Calculations with revPBE in SIESTA 5.4.2 supplied the maximum atomic spin moment and gap between filled and empty levels of the 6 point defects in crystals that contain germanium shown in the table. A relaxation with PBE preceded these calculations and supplied the crystal structures.

| crystal | crystal structure | defect | max. spin moment of an atom (μB) | gap between filled and empty levels (eV) |
|---|---|---|---|---|
| GeSnP4O14 | P1 | 12.5% Si | 0.18 | 0.000 |
| Ga4GeO8 | C2/m | Zn-doped, cell of 26 atoms | 0.18 | 0.000 |
| Al2Ga2GeO8 | Cm | Al vacancy (6-fold site), cell of 25 atoms | 0.68 | 0.075 |
| HfGeO4 | I4_1/a | Nb-doped, cell of 24 atoms | 0.73 | 0.150 |
| SiGeO4 | Cmmm | Fe-doped, cell of 24 atoms | 1.64 | 0.413 |
| Si3Ge3N8 | P-6 | C-doped, cell of 42 atoms | 0.73 | 0.784 |

The maximum atomic spin moment and the gap between filled and empty levels tend to rise together in this table. Fe-doped SiGeO4 has a larger maximum atomic spin moment than C-doped Si3Ge3N8 (1.64 μB against 0.73 μB), yet its gap between filled and empty levels is smaller, at 0.413 eV against 0.784 eV.